Listed below are 18 point defects in crystals that contain magnesium. For each, the outward shift of the neighbours, gap between filled and empty levels and maximum shift of a host atom were obtained by calculation with PBEsol in VASP 6.6.1.

| crystal | crystal structure | defect | mean outward shift of neighbours (Å) | gap between filled and empty levels (eV) | max. shift of a host atom (Å) |
|---|---|---|---|---|---|
| Mg2AsBr | R3m | Mg vacancy (3-fold site), cell of 27 atoms | −0.427 | 0.000 | 0.429 |
| Mg2SiSnN4 | I-4 | Si-on-Mg antisite (site 1 of 2), cell of 32 atoms | −0.196 | 0.000 | 0.198 |
| Mg2GeO4 | Imma | O vacancy (site 4 of 4), cell of 27 atoms | −0.158 | 2.376 | 0.166 |
| Mg2ZnCd2Te5 | Cm | Zn-on-Cd antisite (site 1 of 2), cell of 30 atoms | −0.150 | 1.311 | 0.159 |
| MgAl2S4 | spinel | Al-on-Mg antisite, cell of 28 atoms | −0.108 | 0.000 | 0.112 |
| MgTi2NiO6 | R3 | Ti-on-Ni antisite, cell of 40 atoms | −0.069 | 0.000 | 0.098 |
| MgGeN2 | P3m1 | Mg vacancy, −2.25% biaxial strain in the (0001) plane, cell of 35 atoms | −0.043 | 0.097 | 0.123 |
| Mg2Zn4Te3S3 | P3m1 | Mg vacancy (site 2 of 2), cell of 35 atoms | −0.029 | 0.000 | 0.273 |
| Mg2Ge | antifluorite | Ge-on-Mg antisite, cell of 24 atoms | 0.003 | 0.000 | 0.012 |
| Mg3Cd3Te5Se | P3m1 | Cd-on-Mg antisite (site 1 of 3), cell of 36 atoms | 0.026 | 0.681 | 0.038 |
| Ba2MgWO6 | Fm-3m | Ba vacancy, cell of 29 atoms | 0.041 | 0.000 | 0.082 |
| KNaMg2As2 | P4mm | Mg vacancy, cell of 23 atoms | 0.048 | 0.000 | 0.113 |
| MgSn2Pb3Se6 | P3m1 | Sn vacancy (site 1 of 2), cell of 35 atoms | 0.052 | 0.000 | 0.119 |
| Mg2ZnCdS4 | R3m | Mg-on-Zn antisite, cell of 32 atoms | 0.077 | 1.981 | 0.084 |
| MgZnO2 | R-3m | Zn vacancy, cell of 31 atoms | 0.101 | 0.000 | 0.125 |
| MgZn2CdO4 | R3m | Cd-on-Mg antisite, cell of 32 atoms | 0.172 | 0.251 | 0.218 |
| Mg3ZnS4 | Pm-3m | Zn vacancy, cell of 31 atoms | 0.174 | 0.000 | 0.174 |
| LaMg2Te3F | P-6m2 | La vacancy, +1.6% biaxial strain in the (0001) plane, cell of 27 atoms | 0.339 | 0.000 | 0.339 |

Of all crystals listed, the Mg vacancy in Mg2AsBr has the largest maximum shift of a host atom (0.429 Å) and the Ge-on-Mg antisite in Mg2Ge the smallest (0.012 Å). For the crystals in the table, the maximum shift of a host atom does not follow the gap between filled and empty levels in any evident way.